Calculated interlayer binding energy and minimum direct gap of sheets that contain gallium

The table lists interlayer binding energy and minimum direct gap for 8 sheets that contain gallium, calculated with r2SCAN+D3(BJ) in GPAW.

| crystal | form | binding energy of the two layers (J/m²) | minimum direct gap (eV) |
|---|---|---|---|
| GaInTeSe | turned 180°, Te over Se | 0.15 | 1.64 |
| GaInSeS | parallel, Se over S | 0.16 | 1.85 |
| GaInS2 | parallel, S over S | 0.16 | 2.05 |
| GaS | parallel, S over S | 0.16 | 2.94 |
| GaInTe2 | parallel, Te over a hollow | 0.23 | 1.33 |
| Ga2TeSe | turned 180°, Se over Ga | 0.24 | 1.42 |
| GaSe | turned 180°, Se over a hollow | 0.25 | 2.09 |
| GaInSe2 | parallel, Se over Ga | 0.25 | 1.56 |

The largest minimum direct gap belongs to GaS (2.94 eV), the smallest to GaInTe2 (1.33 eV). The interlayer binding energy and the minimum direct gap show no clear relation here. The mean minimum direct gap is 2.28 eV for the 3 crystals that contain sulfur and 1.61 eV for all others.